# Density of states near the Fermi level, density and lattice parameter a across a set of crystals of space group P3m1 that contain carbon

We have now calculated the density of states near the Fermi level, density and lattice parameter a for 13 crystals of space group P3m1 that contain carbon, using r2SCAN+SOC in the unnamed plane-wave code, and the results are collected in the table. We did not calculate the mean atomic mass. It is simply worked out from the formula.

| crystal | DOS within 0.2 eV of the Fermi level (states/eV per atom) | density (g/cm³) | mean atomic mass (u) | a (Å) |
|---|---|---|---|---|
| V3Ga2WC2 | 0.53 | 8.55 | 62.5 | 2.951 |
| HfMo2SiC4 | 0.20 | 7.18 | 55.8 | 3.374 |
| Si2Ge3C | 0.10 | 4.38 | 47.7 | 3.695 |
| Ge3Sn2C | 0.08 | 5.76 | 77.9 | 3.966 |
| VMo2SiC4 | 0.36 | 5.59 | 39.9 | 3.311 |
| TiMo2SiC4 | 0.23 | 5.34 | 39.5 | 3.313 |
| ZrHf2CN2 | 0.26 | 11.18 | 81.4 | 3.247 |
| TiNbC | 0.94 | 6.25 | 50.9 | 3.083 |
| Ta2Nb2CN3 | 0.49 | 11.33 | 75.2 | 2.967 |
| TiTaC | 0.87 | 9.95 | 80.3 | 3.073 |
| Zr2Ta2CN | 0.55 | 10.54 | 95.1 | 3.180 |
| ZrNb2CN2 | 0.43 | 7.71 | 52.8 | 3.183 |
| TiNb2WC4 | 0.51 | 7.59 | 58.2 | 3.606 |

As a rough rule here, the larger the lattice parameter a, the lower the density of states near the Fermi level. Compare TiNb2WC4 with ZrHf2CN2. The lattice parameter a is larger for TiNb2WC4 (3.606 Å against 3.247 Å), but the density of states near the Fermi level of TiNb2WC4 is higher (0.51 states/eV per atom against 0.26 states/eV per atom). Likewise, TiNbC has a larger lattice parameter a than V3Ga2WC2 (3.083 Å and 2.951 Å), while its density of states near the Fermi level is higher, with 0.94 states/eV per atom for TiNbC and 0.53 states/eV per atom for V3Ga2WC2. The mean lattice parameter a is 3.073 Å among the 3 crystals that contain tantalum and 3.373 Å among those that don't.